Take 7 point defects in crystals that contain hafnium. Their density of states near the Fermi level and distance to the site's neighbours were worked out with PBEsol in Quantum ESPRESSO, and that is what the table shows.

| crystal | crystal structure | defect | DOS within 0.4 eV of the Fermi level (states/eV per atom) | mean distance to neighbours (Å) |
|---|---|---|---|---|
| Zr2Hf2TiN5 | R-3m | 20% B | 0.4 | 2.332 |
| Hf2S | P6_3/mmc | I-doped, cell of 24 atoms | 0.5 | 2.789 |
| HfSi2 | Cmcm | 10% Zr | 0.2 | 2.775 |
| HfMo2 | cubic Laves | 25% Sc | 0.7 | 3.145 |
| Zr3Hf | P6_3/mmc | 16.7% Na | 1.1 | 3.190 |
| HfGe | P-3m1 | 25% As | 0.7 | 2.517 |
| Hf2CN | R-3m | 7.14% Ti | 0.2 | 2.243 |

The distance to the site's neighbours and the density of states near the Fermi level go the same way on the whole, in that the larger the one, the higher the other, as a rule rather than without fail. Compare I-doped Hf2S with HfGe with 25% As. The distance to the site's neighbours is larger for I-doped Hf2S (2.789 Å against 2.517 Å), but the density of states near the Fermi level of I-doped Hf2S is lower (0.5 states/eV per atom against 0.7 states/eV per atom).